# Results for point defects in crystals that contain palladium: maximum shift of a host atom and maximum atomic spin moment

Below are maximum shift of a host atom and maximum atomic spin moment for 9 point defects in crystals that contain palladium. All numbers come from our own PBE calculations in VASP.

```
crystal      crystal structure                                             defect  max. shift of a host atom (Å)  max. spin moment of an atom (μB)
LiPdClO6                  P312                   H interstitial, cell of 28 atoms                          0.487                             0.163
K2PdC2                   P-3m1                   H interstitial, cell of 31 atoms                          0.229                             0.286
NiPd                      R-3m                       Pd vacancy, cell of 31 atoms                          0.069                             0.859
Fe2NiPdSb12                P-1  Ni-on-Fe antisite (site 1 of 2), cell of 32 atoms                          0.065                             0.026
Ni2Pd                CdI2 type                       Pd vacancy, cell of 26 atoms                          0.062                             0.806
Ni3Pd               Cu3Au type                Pd-on-Ni antisite, cell of 32 atoms                          0.057                             0.754
CoPd3               Cu3Au type                Co-on-Pd antisite, cell of 32 atoms                          0.052                             2.057
FePd                      R-3m                Fe-on-Pd antisite, cell of 32 atoms                          0.051                             2.945
FeCoPd                    I4mm                       Pd vacancy, cell of 26 atoms                          0.047                             2.930
```

The maximum atomic spin moment and the maximum shift of a host atom tend to move in opposite directions: a larger maximum atomic spin moment usually comes with a smaller maximum shift of a host atom. Not every pair follows the pattern. For the H interstitial in K2PdC2 and the Ni-on-Fe antisite in Fe2NiPdSb12, the maximum atomic spin moments are 0.286 μB and 0.026 μB, so the H interstitial in K2PdC2 has the larger maximum atomic spin moment, yet the maximum shifts of a host atom are 0.229 Å and 0.065 Å, and the maximum shift of a host atom of the H interstitial in K2PdC2 is the larger one.